# Results for point defects in crystals that contain boron: substitution energy and density of states near the Fermi level

The table below lists the substitution energy and density of states near the Fermi level of 10 point defects in crystals that contain boron, as they were calculated with PBEsol in GPAW 26.7.0.

```
crystal   crystal structure                      defect  substitution energy (eV)  DOS within 0.4 eV of the Fermi level (states/eV per atom)
GaBSb2                  R3m  Si-doped, cell of 28 atoms                      -0.1                                                        0.1
InB2AsP2              I-4m2  Te-doped, cell of 30 atoms                       1.8                                                        0.1
YB2C2                P4/mbm  Cl-doped, cell of 40 atoms                       5.4                                                        0.2
MgAlB4                 Immm  Cd-doped, cell of 24 atoms                       2.2                                                        0.2
RuB2                   Pmmn   N-doped, cell of 24 atoms                       1.3                                                        0.3
OsB2                   Pmmn  Pt-doped, cell of 24 atoms                       1.7                                                        0.3
NbMoB4                 Pmmm  Cl-doped, cell of 24 atoms                       6.6                                                        0.4
YCo2B2               I4/mmm  Mn-doped, cell of 25 atoms                       0.7                                                        0.5
ScRh3B                Pm-3m  Al-doped, cell of 35 atoms                       3.2                                                        0.6
Mo5SiB2              I4/mcm   P-doped, cell of 32 atoms                       0.3                                                        0.6
```

In this table, knowing the density of states near the Fermi level of a crystal said little about its substitution energy.